Results for crystals that contain zinc: density, band gap and mean nearest-neighbour distance

We computed density, band gap and mean nearest-neighbour distance with PBE in the unnamed code for 11 crystals that contain zinc, and the table gives the results. The mean atomic mass column is not a result of the calculations but follows from the formula.

| crystal | structure | density (g/cm³) | band gap (eV) | mean atomic mass (u) | mean nearest-neighbour distance (Å) |
|---|---|---|---|---|---|
| Cu2ZnSnS4 | I-42m | 4.465 | 0.00 | 54.9 | 2.34 |
| Zn2Ni2AsP | P4mm | 7.135 | 0.00 | 59.0 | 2.38 |
| ScZn2Ru | Heusler | 7.402 | 0.00 | 69.2 | 2.72 |
| ZnCd3Te4 | P-43m | 5.502 | 0.67 | 114.1 | 2.76 |
| K4ZnP2 | R-3m | 1.927 | 0.95 | 40.5 | 2.85 |
| MgZn3O4 | P-43m | 4.810 | 1.29 | 35.6 | 1.99 |
| MgZn3O4 | I-42m | 4.810 | 1.30 | 35.6 | 1.99 |
| Mg2ZnGeO4 | Amm2 | 3.736 | 1.33 | 31.3 | 2.01 |
| MgZnSi2P4 | P2_1 | 2.754 | 1.49 | 33.7 | 2.31 |
| Zn7CdS8 | P3m1 | 4.115 | 1.57 | 51.7 | 2.37 |
| Mg4ZnO5 | R-3m | 4.140 | 3.24 | 24.3 | 2.13 |

If you compare crystals two at a time, the one with the higher mean atomic mass mostly also has the larger mean nearest-neighbour distance. The tendency does not hold for Zn2Ni2AsP and K4ZnP2. The mean atomic mass is 59.0 u for Zn2Ni2AsP and 40.5 u for K4ZnP2, while the mean nearest-neighbour distance is 2.38 Å and 2.85 Å respectively, so the mean nearest-neighbour distance of Zn2Ni2AsP is smaller. With PBE, volumes usually come out a little too large, so densities come out a little too low.